Here we compare 10 crystals that contain iron by their density, elastic constant C44 and shear modulus. Every value comes from an HSE06 calculation in the unnamed code.

| crystal | density (g/cm³) | C44 (GPa) | shear modulus (GPa) |
|---|---|---|---|
| FeSi2 (P4/mmm) | 5.165 | 140.31 | 150.6 |
| V2FeMo (Heusler) | 8.286 | 98.48 | 127.0 |
| V2FeW (Heusler) | 10.986 | 101.20 | 126.3 |
| CaYFe2O5 (P4/mmm) | 4.871 | 37.44 | 62.0 |
| SrYFe2O5 (P4/mmm) | 5.483 | 51.77 | 73.1 |
| FeSn (CsCl type) | 9.968 | 7.63 | 31.8 |
| Fe2PtSi (F-43m) | 10.795 | 73.62 | 65.1 |
| V2CrFe (Heusler) | 7.508 | 106.82 | 142.6 |
| FeCo2Ge (Heusler) | 8.749 | 136.98 | 105.5 |
| FeCo2Pb (Heusler) | 10.971 | 63.44 | 53.7 |

The elastic constant C44 ranges from 7.63 GPa for FeSn up to 140.31 GPa for FeSi2. Crystals with a higher shear modulus mostly have a higher elastic constant C44 as well. With a shear modulus of 127.0 GPa, V2FeMo outranks FeCo2Ge at 105.5 GPa. Its elastic constant C44, however, comes out lower: 98.48 GPa for V2FeMo against 136.98 GPa for FeCo2Ge.